### Computed volume per atom and formation energy: crystals that contain antimony

This table holds calculated volume per atom and formation energy of 10 crystals that contain antimony. Method: MACE-MPA-0, program: MACE. Mean atomic masses come from the formulas, not from the calculations.

| crystal | volume per atom (Å³) | formation energy (eV/atom) | mean atomic mass (u) |
|---|---|---|---|
| ScSbO4 (Cmmm) | 12.29 | -2.500 | 38.5 |
| SbO2 (P4_2/mnm) | 13.90 | -1.397 | 51.3 |
| PtSb2 (Pa-3) | 23.45 | -0.471 | 146.2 |
| Al4GaSb2As3 (I-4m2) | 25.66 | -0.334 | 64.6 |
| Ni4Sb3S5 (R3) | 17.08 | -0.263 | 63.4 |
| NiSb2 (Pnnm) | 21.61 | -0.211 | 100.7 |
| Al2GaIn3Sb3As3 (Pmm2) | 29.55 | -0.208 | 88.2 |
| In5Sb2As3 (Cm) | 32.21 | -0.182 | 104.2 |
| GaBi2SbTe6 (Cm) | 33.90 | -0.045 | 137.5 |
| AlSbAs2 (P-4m2) | 28.26 | -0.019 | 74.6 |

The volume per atom is largest for GaBi2SbTe6, at 33.90 Å³, and smallest for ScSbO4, at 12.29 Å³. A larger volume per atom is mostly found in crystals whose formation energy is higher.

The trend fails for Ni4Sb3S5 against PtSb2. Formation energy: -0.263 eV/atom and -0.471 eV/atom. Volume per atom: 17.08 Å³ and 23.45 Å³. So Ni4Sb3S5 has the higher formation energy, yet its volume per atom is smaller. Mean volume per atom: 28.92 Å³ for the 4 crystals that contain arsenic, 20.37 Å³ for the rest.